# Mean nearest-neighbour distance and density of crystals of two elements

The values of mean nearest-neighbour distance and density below were calculated, not measured. They cover 11 crystals of two elements and were obtained with PET-OMat-S+D3(BJ) in UPET. The formula of each crystal fixes its mean atomic mass. The calculations play no part in it.

| crystal | structure | mean nearest-neighbour distance (Å) | mean atomic mass (u) | density (g/cm³) |
|---|---|---|---|---|
| IrP2 | P2_1/c | 2.25 | 85 | 9.36 |
| HfSe2 | rutile | 2.61 | 112 | 7.29 |
| HfS2 | P6_3mc | 2.54 | 81 | 6.17 |
| CdI2 | P6_3mc | 3.00 | 122 | 5.67 |
| TeBr | C2/m | 2.77 | 104 | 5.35 |
| BaSe | rock salt | 3.30 | 108 | 4.98 |
| GeSe2 | C2/c | 2.40 | 77 | 4.51 |
| MgTe | wurtzite | 2.78 | 76 | 3.82 |
| LiBr | rock salt | 2.69 | 43 | 3.71 |
| B6P | R-3m | 1.76 | 14 | 2.65 |
| AlP | wurtzite | 2.36 | 29 | 2.37 |

For the density, AlP marks the low end of the table and IrP2 the high end. Crystals with a higher density mostly have a higher mean atomic mass as well.

The tendency does not hold for IrP2 and CdI2. IrP2 has a higher density (9.36 g/cm³ vs. 5.67 g/cm³). Its mean atomic mass is nonetheless lower (85 u vs. 122 u). Density equals mean atomic mass divided by volume per atom. For CdI2 the volume per atom is 35.734 Å³. For IrP2 it is 15.038 Å³. This difference makes CdI2 less dense than IrP2, even with its heavier atoms. HfS2 and BaSe form one more exception. HfS2 has the higher density of the two, 6.17 g/cm³ against 4.98 g/cm³. Its mean atomic mass is lower all the same, 81 u against 108 u. The lower density of BaSe compared with HfS2 comes from volume. The volume per atom is 36.077 Å³ for BaSe and 21.761 Å³ for HfS2. This more than makes up for the heavier atoms of BaSe.